For 11 point defects in crystals that contain zirconium, the substitution energy and density of states near the Fermi level given here were computed with PBE, using GPAW 26.7.0.

```
crystal	crystal structure	defect	substitution energy (eV)	DOS within 0.4 eV of the Fermi level (states/eV per atom)
ZrTiN2	R-3m	W-doped, cell of 28 atoms	3.2	0.414
ZrFePdSi2	I-4m2	W-doped, cell of 25 atoms	3.7	0.624
Zr4AlCdC2	P-6m2	Sn-doped, −0.75% biaxial strain in the (0001) plane, cell of 32 atoms	-0.8	0.514
ZrHf3C4	R-3m	Ta-doped, cell of 32 atoms	0.3	0.158
ZrHfMo4	F-43m	Ti-doped, cell of 24 atoms	0.6	0.647
Zr2CN	P-3m1	Cl-doped, cell of 36 atoms	0.5	0.286
ZrHf2C3	P-3m1	Ta-doped, cell of 24 atoms	0.2	0.166
ZrAl3	I4/mmm	Ga-doped, cell of 36 atoms	0.0	0.358
Zr6CN3	R3	F-doped, cell of 30 atoms	-0.4	0.528
Zr10Al3Sb3	P-62m	Ga-doped, cell of 32 atoms	-0.3	0.663
Zr2HfN3	P-3m1	O-doped, cell of 36 atoms	-1.8	0.277
```

The density of states near the Fermi level ranges from 0.158 states/eV per atom for Ta-doped ZrHf3C4 to 0.663 states/eV per atom for Ga-doped Zr10Al3Sb3. No consistent pattern links the density of states near the Fermi level to the substitution energy among these crystals.